# Molybdenum-doped crystals and their substitution energy and distance to the site's neighbours

For 15 molybdenum-doped crystals, the substitution energy and distance to the site's neighbours were calculated with PET-OMat-S, using UPET. The results are given in the following table.

```
crystal   crystal structure                                                                defect  substitution energy (eV)  mean distance to neighbours (Å)
InN                wurtzite                                            Mo-doped, cell of 36 atoms                       0.6                           1.9577
Ti2GeC             P6_3/mmc                                            Mo-doped, cell of 32 atoms                       1.1                           2.1233
TiN                  I4/mmm  Mo-doped, +2.25% biaxial strain in the (001) plane, cell of 32 atoms                       3.0                           2.1892
ZrTi4N5                C2/m                                            Mo-doped, cell of 30 atoms                       2.8                           2.2008
ZrTi3N4                Cmmm                                            Mo-doped, cell of 32 atoms                       2.6                           2.2039
Nb2W2CN3                 Pm                                            Mo-doped, cell of 24 atoms                      -0.2                           2.2190
TiSiN2                 R-3m                                            Mo-doped, cell of 28 atoms                       2.1                           2.2491
Zr3HfC4                Cmmm   Mo-doped, −2.4% biaxial strain in the (110) plane, cell of 32 atoms                       1.8                           2.2540
Zr2HfCN2               I4mm                                            Mo-doped, cell of 30 atoms                       2.9                           2.3218
Zr2Al4C5               R-3m                                            Mo-doped, cell of 33 atoms                       2.4                           2.3220
InP             zinc blende                                            Mo-doped, cell of 32 atoms                       1.9                           2.4026
Ta2VB6                 R-3m                                            Mo-doped, cell of 36 atoms                       1.3                           2.4341
NiCu                 P4/mmm                                            Mo-doped, cell of 32 atoms                      -0.4                           2.5297
MgSe            zinc blende                                            Mo-doped, cell of 54 atoms                       4.5                           2.5994
TaRe                   Cmmm                                            Mo-doped, cell of 32 atoms                       0.0                           2.7782
```

For these crystals, the substitution energy was not a useful guide to the distance to the site's neighbours, as the two showed no clear relation. Among these crystals, Mo-doped InN had the smallest distance to the site's neighbours (1.9577 Å) and Mo-doped TaRe the largest (2.7782 Å). The defects were treated as neutral, and their energies referred to atoms exchanged with the pure elements.